## Calculated net spin moment per atom and density of states near the Fermi level of films that contain aluminium

This table covers 7 films that contain aluminium. For each it gives net spin moment per atom and density of states near the Fermi level, as calculated with PBE+rVV10L using VASP. The crystal structures used here were relaxed beforehand with PBE.

```json
[
  {"crystal": "Na2Mn3Al5Ge5(100)", "crystal structure": "–", "film": "10 Å, Na at the surface", "net moment per atom (μB)": 0.472, "DOS within 0.2 eV of the Fermi level (states/eV per atom)": 0.49},
  {"crystal": "MnAlGe(100)", "crystal structure": "–", "film": "10 Å, Mn at the surface", "net moment per atom (μB)": 0.786, "DOS within 0.2 eV of the Fermi level (states/eV per atom)": 0.53},
  {"crystal": "Mn3Al5Fe2Ge5(100)", "crystal structure": "–", "film": "10 Å, Fe at the surface", "net moment per atom (μB)": 0.692, "DOS within 0.2 eV of the Fermi level (states/eV per atom)": 0.54},
  {"crystal": "Mn3Cr2Al5Ge5(100)", "crystal structure": "–", "film": "10 Å, Cr at the surface", "net moment per atom (μB)": 0.746, "DOS within 0.2 eV of the Fermi level (states/eV per atom)": 0.54},
  {"crystal": "Al6Co2Cu4Pt3(001)", "crystal structure": "–", "film": "13 Å, Co at the surface", "net moment per atom (μB)": 0.120, "DOS within 0.2 eV of the Fermi level (states/eV per atom)": 0.65},
  {"crystal": "AlCoNi3Pt(100)", "crystal structure": "–", "film": "13 Å, Al at the surface", "net moment per atom (μB)": 0.565, "DOS within 0.2 eV of the Fermi level (states/eV per atom)": 1.14},
  {"crystal": "AlFe(110)", "crystal structure": "CsCl type", "film": "6.1 Å", "net moment per atom (μB)": 0.847, "DOS within 0.2 eV of the Fermi level (states/eV per atom)": 1.27}
]
```

AlFe(110) has the largest net spin moment per atom in the table, 0.847 μB. Al6Co2Cu4Pt3(001) has the smallest net spin moment per atom, 0.120 μB. The density of states near the Fermi level and the net spin moment per atom show no clear relation here.